Band gaps of crystals that contain tin

This file covers 14 crystals that contain tin. Their band gaps are results of calculations with HSE06 in VASP, not measured values. Prior to these calculations, all structures had been relaxed using PBE. The mean atomic mass is determined by the formula and is therefore independent of the method used.

| crystal | band gap (eV) | mean atomic mass (u) |
|---|---|---|
| Zn2GeSnO6 (R3) | 3.34 | 41.81 |
| Sr3HfSn2O9 (P4/mmm) | 3.24 | 54.85 |
| TiSiSn2O8 (Pm) | 3.11 | 36.78 |
| ZrTiSnPbO6 (Pmm2) | 2.48 | 56.10 |
| RbLaSn2O6 (P4/mmm) | 2.45 | 55.78 |
| SnO2 (P4_2/mnm) | 2.27 | 50.24 |
| Hf3Sn3N8 (P-6) | 2.25 | 71.69 |
| Zr3Sn3N8 (P-6) | 2.24 | 52.99 |
| Si2SnC3 (P3m1) | 2.01 | 35.15 |
| SrSnBi2O6 (R32) | 1.58 | 72.03 |
| SnPb2Se3 (P-3m1) | 0.53 | 128.34 |
| Lu3ScAu4Sn4 (P-43m) | 0.18 | 152.72 |
| Mg3Sn3Se2S4 (P2/m) | 0.00 | 59.60 |
| TaSnS2 (P6_3/mmc) | 0.00 | 90.94 |

For the 7 crystals that contain oxygen, the band gap averages 2.64 eV. The other crystals average 1.03 eV. Across the table, the band gap mostly falls as the mean atomic mass rises, though not in every case. One case that departs from this is Sr3HfSn2O9, whose mean atomic mass of 54.85 u exceeds the 35.15 u of Si2SnC3, while its band gap of 3.24 eV is larger than the 2.01 eV of Si2SnC3.